The following 7 crystals of space group P6_3mc are shown with effective electron mass and minimum direct gap. The calculations used r2SCAN and were run in VASP 6.6.1. The crystal structures used here were relaxed beforehand with PBE. The mean atomic mass is not a calculated result. It follows from the formula.

| crystal | electron mass (mₑ) | minimum direct gap (eV) | mean atomic mass (u) |
|---|---|---|---|
| Be2HgS3 | 0.27 | 1.367 | 52.47 |
| GaPb3PO7 | 0.62 | 2.947 | 69.52 |
| MgTe | 0.19 | 3.020 | 75.95 |
| Sr3GaPO7 | 0.49 | 3.439 | 39.63 |
| VAlO4 | 3.14 | 3.656 | 23.65 |
| Ba3GaPO7 | 0.53 | 3.707 | 52.06 |
| AlNO4 | 0.68 | 4.907 | 17.50 |

The mean atomic mass and the minimum direct gap tend to run opposite. A higher mean atomic mass usually comes with a smaller minimum direct gap. This does not hold for MgTe and Be2HgS3. MgTe has the higher mean atomic mass of the two, 75.95 u against 52.47 u. Its minimum direct gap of 3.020 eV is larger than the 1.367 eV of Be2HgS3. The minimum direct gap is largest for AlNO4 (4.907 eV) and smallest for Be2HgS3 (1.367 eV). The mean atomic mass of Be2HgS3 (52.47 u) is close to that of Ba3GaPO7 (52.06 u). The minimum direct gap, though, is 1.367 eV for Be2HgS3 and 3.707 eV for Ba3GaPO7.